The table lists the density and formation energy of 18 crystals of space group P-6m2. All values were calculated with PBE in CP2K.

| crystal | density (g/cm³) | formation energy (eV/atom) |
|---|---|---|
| ZrW4C5 | 13.503 | -0.188 |
| WMo2N3 | 11.467 | -0.411 |
| TaNbGaCo3 | 10.829 | -0.229 |
| ZrCo6PtGe5 | 9.452 | -0.159 |
| HfTiC2 | 9.222 | -0.814 |
| Nb2MoCN2 | 8.205 | -0.692 |
| Mg2Cd2AgAu | 7.921 | -0.215 |
| CuAgSn2 | 7.674 | 0.056 |
| TiCo6Si2Ge4 | 7.563 | -0.286 |
| Zr2TaC3 | 7.558 | -0.625 |
| Zr4CdGeC2 | 6.719 | -0.734 |
| ZnGa2PbO6 | 6.706 | -0.995 |
| Tl3I2Br | 6.051 | -0.855 |
| AlGaIn2O6 | 5.974 | -1.925 |
| ScAl2As3 | 4.617 | -0.561 |
| MgZnO2 | 4.334 | -1.996 |
| HfSiO4 | 3.247 | -3.074 |
| Cs4SnPBr3 | 3.155 | -1.174 |

ZrW4C5 has the highest density of the table, 13.503 g/cm³. Cs4SnPBr3 has the lowest, 3.155 g/cm³. The density and the formation energy tend to rise together. This holds for most, though not necessarily all, entries. WMo2N3 does not fit this pattern when set beside CuAgSn2. Its density is higher, 11.467 g/cm³ against 7.674 g/cm³. Its formation energy is lower, -0.411 eV/atom against 0.056 eV/atom. The 4 crystals that contain oxygen have a mean density of 5.065 g/cm³. The others have a mean of 8.138 g/cm³.